Elastic constant C11, elastic constant C13, maximum zone-centre phonon frequency without LO shift and minimum optical phonon frequency of crystals of space group P-3m1

This table covers 9 crystals of space group P-3m1. It shows elastic constant C11, elastic constant C13, maximum zone-centre phonon frequency without LO shift and minimum optical phonon frequency. Each value is a SevenNet-0 result from SevenNet.

```
crystal     C11 (GPa)  C13 (GPa)  max. phonon at Γ, no LO shift (cm⁻¹)  min. optical phonon at Γ (cm⁻¹)
HfTi2C3        427.18        180                                   638                           131.86
Mg4ZnCdO6      252.18         93                                   584                            68.64
LaAl2BiO6      155.85        143                                   824                            70.47
Ba3SeO2         79.33         39                                   308                            45.06
Al6CoNi2       186.52        104                                   291                           101.76
MnFe3Co2       241.41        -26                                   253                           103.65
Al2Co          213.38        143                                   352                           186.73
CuAuSn2         93.58         60                                   168                            56.97
AlGaCu2Se4      75.10         46                                   344                            20.19
```

Crystals with a higher elastic constant C11 mostly have a higher minimum optical phonon frequency as well. The trend is not strict. Not every crystal fits. Mg4ZnCdO6 has a higher elastic constant C11 than Al6CoNi2 (252.18 GPa against 186.52 GPa), but a lower minimum optical phonon frequency (68.64 cm⁻¹ against 101.76 cm⁻¹). Of all the crystals here, HfTi2C3 has the highest elastic constant C11. Its value is 427.18 GPa. The lowest elastic constant C11 is that of AlGaCu2Se4, 75.10 GPa.